The table below holds 9 point defects in crystals that contain zinc. Its columns give the outward shift of the neighbours and maximum shift of a host atom. The values come from calculations with PET-MAD-S 1.6 in UPET.

```
crystal      crystal structure                                               defect  mean outward shift of neighbours (Å)  max. shift of a host atom (Å)
CaZnO2                    P3m1            O vacancy (site 1 of 6), cell of 35 atoms                                  0.01                           0.05
ZnPt3               Cu3Au type                  Zn-on-Pt antisite, cell of 32 atoms                                 -0.02                           0.05
Ca3Zn2Cu2P4              P-3m1  Ca vacancy (next to 6 Cu and 6 P), cell of 32 atoms                                 -0.01                           0.06
Mg2ZnAg                Heusler                  Mg-on-Ag antisite, cell of 32 atoms                                  0.08                           0.08
CaHfZnIr                 F-43m                  Ir-on-Zn antisite, cell of 32 atoms                                 -0.04                           0.11
ZnGeAs2                  I-42d                         Ge vacancy, cell of 31 atoms                                 -0.13                           0.13
ZnCd6S7                     Cm           Cd vacancy (site 4 of 6), cell of 27 atoms                                 -0.12                           0.17
Zn2TeS                     R3m                   S-on-Te antisite, cell of 28 atoms                                 -0.21                           0.22
Zn6CdHgS8                 P3m1            S vacancy (site 1 of 8), cell of 47 atoms                                 -0.38                           0.55
```

A larger maximum shift of a host atom usually means a smaller outward shift of the neighbours in this table. The link is a tendency, not an exact one. An exception appears with the Mg-on-Ag antisite in Mg2ZnAg and the Zn-on-Pt antisite in ZnPt3. Of the two, the Mg-on-Ag antisite in Mg2ZnAg has the larger maximum shift of a host atom: 0.08 Å versus 0.05 Å. Its outward shift of the neighbours, however, is larger: 0.08 Å versus -0.02 Å. Split the table into two groups. The 3 crystals that contain sulfur average 0.31 Å in maximum shift of a host atom. The rest average 0.08 Å.